# Comparison of crystals of two elements by volume per atom and density

The table lists volume per atom and density for 8 crystals of two elements, calculated with optB88-vdW in VASP. The mean atomic mass is not a calculated result. It follows from the formula.

| crystal | structure | volume per atom (Å³) | mean atomic mass (u) | density (g/cm³) |
|---|---|---|---|---|
| MgO2 | Pa-3 | 9.56 | 18.8 | 3.26 |
| AlCl | rock salt | 28.31 | 31.2 | 1.83 |
| GaP | wurtzite | 20.78 | 50.3 | 4.02 |
| CsMg3 | Pmm2 | 37.32 | 51.5 | 2.29 |
| TaF3 | ReO3 type | 17.43 | 59.5 | 5.67 |
| MnSn2 | I4/mcm | 19.79 | 97.5 | 8.18 |
| ZnAu | CsCl type | 16.24 | 131.2 | 13.41 |
| In2Au | antifluorite | 25.14 | 142.2 | 9.39 |

- The density ranges from 1.83 g/cm³ for AlCl to 13.41 g/cm³ for ZnAu.
- A higher density mostly goes with a higher mean atomic mass.
- Exceptions exist, among them MgO2 and AlCl. The density of MgO2 is higher (3.26 g/cm³ versus 1.83 g/cm³), while its mean atomic mass is lower (18.8 u versus 31.2 u).
- Density is mean atomic mass over volume per atom. The atoms of AlCl are heavier than those of MgO2, but they also take up more room, 28.31 Å³ against 9.56 Å³. That is why AlCl ends up less dense.